Computed values of maximum zone-centre phonon frequency without LO shift and formation energy for crystals of space group F-43m

For 12 crystals of space group F-43m, the maximum zone-centre phonon frequency without LO shift and formation energy were calculated with SevenNet-l3i5, using SevenNet 0.13.0, and the results are collected in the following table.

| crystal | max. phonon at Γ, no LO shift (cm⁻¹) | formation energy (eV/atom) |
|---|---|---|
| LiLaHfTiO6 | 867 | -3.06 |
| KCaZrBiO6 | 790 | -2.10 |
| CaScPbBiO6 | 789 | -1.91 |
| BaCaInRuO6 | 777 | -1.81 |
| HgSO4 | 1027 | -0.85 |
| Al5CuSe8 | 364 | -0.77 |
| MgTiGaIr | 249 | -0.48 |
| MnCoNiGe | 206 | -0.24 |
| Ti2TaW | 217 | -0.11 |
| FeCoNi2 | 213 | 0.02 |
| CoNi2Mo | 188 | 0.03 |
| BaTiGaIr | 214 | 0.14 |

Of the crystals listed, HgSO4 has the highest maximum zone-centre phonon frequency without LO shift (1027 cm⁻¹), while CoNi2Mo has the lowest maximum zone-centre phonon frequency without LO shift (188 cm⁻¹). As a rule, though not without exceptions, the maximum zone-centre phonon frequency without LO shift is lower for those crystals whose formation energy is higher. Exceptions do occur. For HgSO4, a formation energy of -0.85 eV/atom is found together with a maximum zone-centre phonon frequency without LO shift of 1027 cm⁻¹, and for KCaZrBiO6, a formation energy of -2.10 eV/atom together with a maximum zone-centre phonon frequency without LO shift of 790 cm⁻¹. Thus HgSO4 has the higher formation energy, but its maximum zone-centre phonon frequency without LO shift is higher. Averaged over the 5 crystals that contain oxygen, the maximum zone-centre phonon frequency without LO shift comes to 850 cm⁻¹, against 236 cm⁻¹ for the crystals that do not.